This table collects calculated mean nearest-neighbour distance and band gap for 7 crystals that contain germanium, obtained with optB88-vdW in CP2K. The column for mean atomic mass follows from the formula of each crystal and does not depend on the calculations.

```
crystal    structure  mean nearest-neighbour distance (Å)  mean atomic mass (u)  band gap (eV)
GeSnTeSe          Pm                               2.7739                    99          0.521
GeSnSeS           Pm                               2.6280                    76          0.774
NbGeSnC         Pmm2                               2.2526                    74          0.000
Si4Ge5Sn          Cm                               2.4526                    59          0.347
Si4Ge4SnC         Cm                               2.2568                    53          0.000
SiGe            Pmma                               2.4089                    50          0.305
Si4GeSnC4         Cm                               1.9750                    35          0.000
```

The band gap and the mean nearest-neighbour distance tend to rise together: a larger band gap usually goes with a larger mean nearest-neighbour distance. GeSnSeS and GeSnTeSe break the pattern. The band gap is 0.774 eV for GeSnSeS and 0.521 eV for GeSnTeSe, yet the mean nearest-neighbour distance of GeSnSeS, 2.6280 Å, is smaller than the 2.7739 Å of GeSnTeSe. On average, the band gap is 0.000 eV for the 3 crystals that contain carbon and 0.487 eV for the rest.